Listed here are 8 mercury-doped crystals together with their substitution energy, change in volume per atom and distance to the site's neighbours. The calculations used PET-OMat-S as implemented in UPET 0.3.1.

```
crystal	crystal structure	defect	substitution energy (eV)	change in volume (%)	mean distance to neighbours (Å)
Nb3In	Pm-3n	Hg-doped, cell of 32 atoms	0.5	-0.068	2.986
GaAlSb2	I-42d	Hg-doped, cell of 40 atoms	0.7	0.694	2.799
Ca2In2O5	Ima2	Hg-doped, cell of 36 atoms	3.5	0.844	2.308
AlGa2InP4	P-42m	Hg-doped, cell of 32 atoms	1.5	1.356	2.558
AlGa2As2P	I-4m2	Hg-doped, cell of 30 atoms	1.7	1.482	2.617
NbAlO4	Pbcn	Hg-doped, cell of 48 atoms	9.2	3.315	2.245
In2Au	antifluorite	Hg-doped, cell of 24 atoms	1.0	3.396	2.991
MgAl2O4	R3m	Hg-doped, cell of 28 atoms	7.6	5.823	2.179
```

Hg-doped NbAlO4 and Hg-doped Nb3In mark the two ends of the range in substitution energy, with 9.2 eV and 0.5 eV. As a rule, the entries with a higher substitution energy are those with a smaller distance to the site's neighbours. Hg-doped AlGa2As2P and Hg-doped AlGa2InP4 go against this: Hg-doped AlGa2As2P has the higher substitution energy of the two (1.7 eV against 1.5 eV), yet its distance to the site's neighbours is larger, 2.617 Å against 2.558 Å. All defects are neutral. Their energies refer to atoms exchanged with the pure elements.